**Density of states near the Fermi level, volume per atom and formation energy across crystals of space group R3m that contain carbon, as calculated**

The density of states near the Fermi level, volume per atom and formation energy shown for these 14 crystals of space group R3m that contain carbon are calculated values, obtained with LDA in GPAW. No calculation is behind the mean atomic mass. The formula of each crystal determines it.

```
crystal,DOS within 0.2 eV of the Fermi level (states/eV per atom),volume per atom (Å³),formation energy (eV/atom),mean atomic mass (u)
GeSn2C,0.185,21.1,0.6658,81
Si6SnC,0.102,18.3,0.2747,37
Ge3C,0.152,16.7,0.5733,57
ZrHfC,0.476,15.9,-0.7080,94
Si2GeC,0.233,14.4,0.3450,35
HfTaC,0.597,14.4,-0.6127,124
HfTaSiC,0.573,14.2,-0.6078,100
HfTiC,0.545,14.0,-0.6842,79
HfWSiC,0.428,13.7,-0.3783,101
HfMoC,0.635,13.6,-0.4375,95
ZrNbMoC2,0.300,12.7,-0.5803,61
TaSiC2,0.426,12.3,0.3986,58
TaNbMoC2,0.503,11.9,-0.5122,79
LaB3C3,0.221,9.6,-0.1021,30
```

No other crystal in the table reaches the formation energy of GeSn2C, 0.6658 eV/atom, and none falls below that of ZrHfC, -0.7080 eV/atom. Sorting the table by density of states near the Fermi level reveals a broad trend: crystals with a higher density of states near the Fermi level mostly have a lower formation energy. HfMoC and ZrHfC do not fit the pattern. The density of states near the Fermi level of HfMoC, 0.635 states/eV per atom, is higher than that of ZrHfC, 0.476 states/eV per atom, but its formation energy is higher: -0.4375 eV/atom versus -0.7080 eV/atom. The density of states near the Fermi level of HfWSiC is 0.428 states/eV per atom, almost that of TaSiC2, 0.426 states/eV per atom. Their formation energies, -0.3783 eV/atom and 0.3986 eV/atom, are clearly apart. Those that contain germanium, 3 in all, reach a mean formation energy of 0.5280 eV/atom, while the remaining crystals average -0.3591 eV/atom.